The table lists the maximum zone-centre phonon frequency without LO shift, bulk modulus and estimated Vickers hardness of 8 crystals that contain gallium, calculated with MACE-MPA-0 in MACE.

| crystal | max. phonon at Γ, no LO shift (cm⁻¹) | bulk modulus (GPa) | estimated Vickers hardness (GPa) |
|---|---|---|---|
| GaN (wurtzite) | 652.03 | 155.2 | 15 |
| GaB2P3 (Imm2) | 481.84 | 102.2 | 8 |
| AlGa2As2P (Pm) | 389.51 | 77.2 | 6 |
| Ga4InSbP4 (R3m) | 352.18 | 66.3 | 5 |
| GaAs (wurtzite) | 245.47 | 65.8 | 5 |
| AlGa4SbAs4 (Cm) | 329.32 | 59.9 | 5 |
| Ga4InAs5 (R3m) | 249.95 | 57.6 | 4 |
| Ga2In3SbAs4 (Imm2) | 223.25 | 51.3 | 3 |

Where the maximum zone-centre phonon frequency without LO shift is higher, the bulk modulus is mostly higher as well. One exception: AlGa4SbAs4 has a higher maximum zone-centre phonon frequency without LO shift than GaAs (329.32 cm⁻¹ against 245.47 cm⁻¹), while its bulk modulus is lower (59.9 GPa against 65.8 GPa).